This table holds the maximum zone-centre phonon frequency without LO shift, density and lattice parameter a of 10 crystals of space group P4/mbm. The numbers come from PBEsol calculations run in the unnamed code.

| crystal | max. phonon at Γ, no LO shift (cm⁻¹) | density (g/cm³) | a (Å) |
|---|---|---|---|
| Hf2TaSi2 | 454 | 11.744 | 6.7760 |
| Th3Si2 | 345 | 10.111 | 7.7546 |
| La2Pd2Pb | 149 | 9.528 | 7.9549 |
| Th3Al2 | 321 | 9.445 | 8.5327 |
| La2CdPd2 | 147 | 8.441 | 7.7486 |
| Zr2TaSi2 | 440 | 8.090 | 6.8259 |
| Ti2PtSi2 | 491 | 7.956 | 6.1788 |
| SrHfO3 | 783 | 7.702 | 5.7191 |
| Ti2TaSi2 | 478 | 7.402 | 6.6624 |
| Ti2MoGe2 | 341 | 7.341 | 6.6070 |

The maximum zone-centre phonon frequency without LO shift is highest for SrHfO3 (783 cm⁻¹) and lowest for La2CdPd2 (147 cm⁻¹). As a rule, a higher maximum zone-centre phonon frequency without LO shift comes with a smaller lattice parameter a. There may be exceptions. Compare Hf2TaSi2 (maximum zone-centre phonon frequency without LO shift 454 cm⁻¹, lattice parameter a 6.7760 Å) with Ti2MoGe2 (maximum zone-centre phonon frequency without LO shift 341 cm⁻¹, lattice parameter a 6.6070 Å). Hf2TaSi2 has the higher maximum zone-centre phonon frequency without LO shift, yet the larger lattice parameter a. There is a further exception. Th3Al2 has a higher maximum zone-centre phonon frequency without LO shift than La2CdPd2, 321 cm⁻¹ against 147 cm⁻¹. Its lattice parameter a, however, is larger. The values are 8.5327 Å for Th3Al2 and 7.7486 Å for La2CdPd2. Going down a group gives this series: Ti2TaSi2 478 cm⁻¹, Zr2TaSi2 440 cm⁻¹, Hf2TaSi2 454 cm⁻¹. The maximum zone-centre phonon frequency without LO shift shows no steady rise or fall.